# Computed density of states near the Fermi level and substitution energy for point defects in crystals that contain silicon

The table collects the calculated density of states near the Fermi level and substitution energy of 17 point defects in crystals that contain silicon, obtained with r2SCAN as implemented in the unnamed plane-wave code.

```
crystal,crystal structure,defect,DOS within 0.4 eV of the Fermi level (states/eV per atom),substitution energy (eV)
ZnAg6Si,Pmm2,"Li-doped, cell of 32 atoms",0.26,-0.93
Al7Si,P4/mmm,"Sn-doped, cell of 64 atoms",0.39,0.60
CoSi2,fluorite,"Ti-doped, cell of 24 atoms",0.29,1.60
Si11Pb,P3m1,"B-doped, cell of 48 atoms",0.05,0.51
MnAl2Si,P6_3/mmc,"Zn-doped, cell of 32 atoms",0.48,0.57
Fe5SiB2,I4/mcm,"Co-doped, cell of 32 atoms",0.54,0.11
W2MoSi4Ge2,Fmm2,"V-doped, cell of 27 atoms",0.21,-0.34
LaPt3Si,P4mm,"Ga-doped, cell of 30 atoms",0.46,0.65
MoSi2,I4/mmm,"Mn-doped, cell of 27 atoms",0.14,1.36
Mo5Si3,I4/mcm,"Ga-doped, cell of 32 atoms",0.60,0.71
TiReSi,P-62m,"Ag-doped, cell of 27 atoms",0.31,2.15
HfSi2,Cmcm,"Ga-doped, cell of 30 atoms",0.20,-0.12
VMo4Si2Ge,I4/mcm,"Zn-doped, cell of 32 atoms",0.58,-0.08
WSiGe,Cm,"Ga-doped, cell of 45 atoms",0.17,-0.38
Ti3SiC2,P6_3/mmc,"O-doped, cell of 48 atoms",0.32,-3.47
Sr2Ni2SiGe,Pmm2,"As-doped, cell of 24 atoms",0.75,-1.22
TiCoNiSi6,P3m1,"Fe-doped, cell of 36 atoms",0.27,0.79
```

The highest density of states near the Fermi level in the table is found for As-doped Sr2Ni2SiGe (0.75 states/eV per atom), and the lowest density of states near the Fermi level for B-doped Si11Pb (0.05 states/eV per atom). A clear correlation between substitution energy and density of states near the Fermi level is not found in the present data. All defects considered are neutral. Their energies are given for atoms exchanged with the pure elements.